Density of states near the Fermi level, distance to the site's neighbours and change in volume per atom for point defects in crystals that contain aluminium

We calculated the density of states near the Fermi level, distance to the site's neighbours and change in volume per atom of 7 point defects in crystals that contain aluminium at the HSE06 level with the unnamed code. The values are listed in the table below.

```
crystal	crystal structure	defect	DOS within 0.4 eV of the Fermi level (states/eV per atom)	mean distance to neighbours (Å)	change in volume (%)
AlPd	CsCl type	Ni-doped, cell of 32 atoms	0.28	2.56	-1.0
Al3Ir	P6_3/mmc	25% Co	0.17	2.61	-2.3
AlNi	CsCl type	Sc-doped, cell of 32 atoms	0.34	2.69	4.1
AlPt2	Pnma	Zn-doped, cell of 24 atoms	0.28	2.69	0.1
AlRu	CsCl type	12.5% Gd	0.30	2.85	7.9
Al2Cu	I4/mcm	25% Li	0.25	2.94	-0.5
Ti3AlC	Pm-3m	Cd-doped, cell of 35 atoms	0.43	2.99	0.6
```

There is a broad tendency for the density of states near the Fermi level to increase with the change in volume per atom: entries with a larger change in volume per atom mostly show a higher density of states near the Fermi level. The trend does not hold for AlRu with 12.5% Gd and Cd-doped Ti3AlC. The change in volume per atom is larger for AlRu with 12.5% Gd (7.9 %) than for Cd-doped Ti3AlC (0.6 %), but the density of states near the Fermi level of AlRu with 12.5% Gd, 0.30 states/eV per atom, is lower than the 0.43 states/eV per atom of Cd-doped Ti3AlC. The values of change in volume per atom span the interval between -2.3 %, for Al3Ir with 25% Co, and 7.9 %, for AlRu with 12.5% Gd.